Values of volume per atom and density for a set of crystals of the Cu3Au type

For 8 crystals of the Cu3Au type I computed the volume per atom and density with PBE in the unnamed plane-wave code. The table gives the results. The mean atomic mass is listed for reference. It was not computed. It is fixed by the formula. Expect PBE to give volumes slightly above measurement. The densities will be slightly below.

| crystal | volume per atom (Å³) | mean atomic mass (u) | density (g/cm³) |
|---|---|---|---|
| Na3Sc | 31.8 | 28.5 | 1.49 |
| InH3 | 8.9 | 29.5 | 5.50 |
| ReBi3 | 25.8 | 203.3 | 13.08 |
| Ba3Si | 39.1 | 110.0 | 4.67 |
| Na3Nb | 26.6 | 40.5 | 2.53 |
| GaH3 | 6.9 | 18.2 | 4.40 |
| Ga3Se | 21.4 | 72.0 | 5.58 |
| TlH3 | 10.4 | 51.9 | 8.29 |

Which crystal has the highest density? It is ReBi3, at 13.08 g/cm³. The lowest belongs to Na3Sc, at 1.49 g/cm³. There is a trend here. As the density goes up, the mean atomic mass tends to go up too. Expect some exceptions. Here is a case that breaks the rule. TlH3 has a density of 8.29 g/cm³, Ba3Si one of 4.67 g/cm³. So the density is higher for TlH3. Its mean atomic mass is 51.9 u, though, and that is lower than 110.0 u for Ba3Si. Why is Ba3Si the less dense one? Its atoms are heavier, so mass does not explain it. The volume does. Each atom of Ba3Si occupies 39.1 Å³, against 10.4 Å³ in TlH3. The values GaH3 4.40 g/cm³, InH3 5.50 g/cm³, TlH3 8.29 g/cm³ form a clean series. Only one element changes, from group member to group member. The density goes up at every step.